Refractive index and band gap for crystals of four elements

The table below gives the refractive index and band gap of 12 crystals of four elements, which I calculated with LDA in VASP. Band gaps calculated with LDA are usually smaller than measured ones.

```
crystal    structure  long-wavelength refractive index  band gap (eV)
Cs2RbYF6       Fm-3m                              1.52            6.3
Cs2KYF6        Fm-3m                              1.53            6.8
Cs2NaYF6       Fm-3m                              1.56            7.4
Cs2LiYF6       Fm-3m                              1.60            7.8
KNaH4N2           Pm                              1.73            1.9
La2AlGaO6        R-3                              2.17            4.2
Ba2ScTaO6      Fm-3m                              2.25            3.1
CaZr2PbO6       Pmm2                              2.28            3.3
KTlH4N2           Pm                              2.30            0.7
BaHf2PbO6       I4mm                              2.33            3.4
Sr2ZrPdO6      Fm-3m                              2.48            1.5
YScInN3         Imm2                              3.07            1.1
```

Where the refractive index is higher, the band gap tends to be smaller. Cs2LiYF6 and Cs2RbYF6 go against this: Cs2LiYF6 has the higher refractive index of the two (1.60 against 1.52), yet its band gap is larger (7.8 eV against 6.3 eV). The 4 crystals that contain fluorine have a mean refractive index of 1.55, against 2.33 for the others.